**Calculated mean nearest-neighbour distance, formation energy and density for crystals of space group Cm that contain tin**

Using CP2K at the rev-vdW-DF2 level, we have calculated the mean nearest-neighbour distance, formation energy and density of 8 crystals of space group Cm that contain tin, and the table below sets them side by side.

<table>
<tr><th>crystal</th><th>mean nearest-neighbour distance (Å)</th><th>formation energy (eV/atom)</th><th>density (g/cm³)</th></tr>
<tr><td>PtSnSe2S2</td><td>2.506</td><td>-0.415</td><td>6.482</td></tr>
<tr><td>Si6GeSn2C3</td><td>2.085</td><td>0.396</td><td>4.000</td></tr>
<tr><td>Si2GeSn</td><td>2.462</td><td>0.130</td><td>4.158</td></tr>
<tr><td>Hf2Sn2TeS7</td><td>2.557</td><td>-0.981</td><td>5.308</td></tr>
<tr><td>NbW2Si5Sn</td><td>2.645</td><td>-0.081</td><td>8.730</td></tr>
<tr><td>Si3Ge2Sn</td><td>2.449</td><td>0.115</td><td>4.024</td></tr>
<tr><td>HfSnSeS3</td><td>2.581</td><td>-1.013</td><td>5.543</td></tr>
<tr><td>Sn5Se7S3</td><td>2.700</td><td>-0.352</td><td>5.321</td></tr>
</table>

Of the crystals in the table, Sn5Se7S3 has the largest mean nearest-neighbour distance, 2.700 Å, and Si6GeSn2C3 the smallest, 2.085 Å. The table suggests that the mean nearest-neighbour distance generally follows the density: crystals whose density is higher mostly have a mean nearest-neighbour distance that is larger too. The tendency does not hold for PtSnSe2S2 and Sn5Se7S3. With a higher density (6.482 g/cm³ against 5.321 g/cm³), PtSnSe2S2 still has a smaller mean nearest-neighbour distance (2.506 Å against 2.700 Å).